### Crystals that contain oxygen: formation energy and volume per atom

The calculations used PBEsol in VASP 6.6.1 and cover 13 crystals that contain oxygen. For each, the table gives the formation energy and volume per atom.

```
crystal      structure  formation energy (eV/atom)  volume per atom (Å³)
AlIn3O4           Amm2                     -1.6666                 16.73
CsTe2O6          Fd-3m                     -1.3101                 15.88
BaGeSO2         P4/mmm                     -1.5032                 15.69
GdFePO          P4/nmm                     -2.0661                 14.35
MnZnCd2O4         P3m1                     -1.1650                 14.24
BaMgZrHfO6        Pmmm                     -3.0454                 13.92
Na2GeO3         Cmc2_1                     -1.8509                 13.91
Na2SnPCO7       P2_1/m                     -1.8959                 13.79
Sr4Hf3NbO12        P-1                     -3.3519                 13.29
Ba2HfGeO6       P4/mmm                     -2.9053                 13.13
Ba2NbFeO6        Fm-3m                     -2.6414                 13.10
LaYAl2O6        P2_1/c                     -3.1780                 13.05
Al2CuO4         spinel                     -2.3613                  9.43
```

A higher formation energy generally goes with a larger volume per atom, although not in every case. A departure from this pattern appears for Al2CuO4 and Sr4Hf3NbO12. The formation energy is higher for Al2CuO4 (-2.3613 eV/atom) than for Sr4Hf3NbO12 (-3.3519 eV/atom), yet the volume per atom is smaller for Al2CuO4 (9.43 Å³) than for Sr4Hf3NbO12 (13.29 Å³). Of all crystals listed, MnZnCd2O4 has the highest formation energy (-1.1650 eV/atom), while Sr4Hf3NbO12 has the lowest formation energy (-3.3519 eV/atom). Whether all of these crystals can be made is not settled by such calculations. Some of them exist only on paper.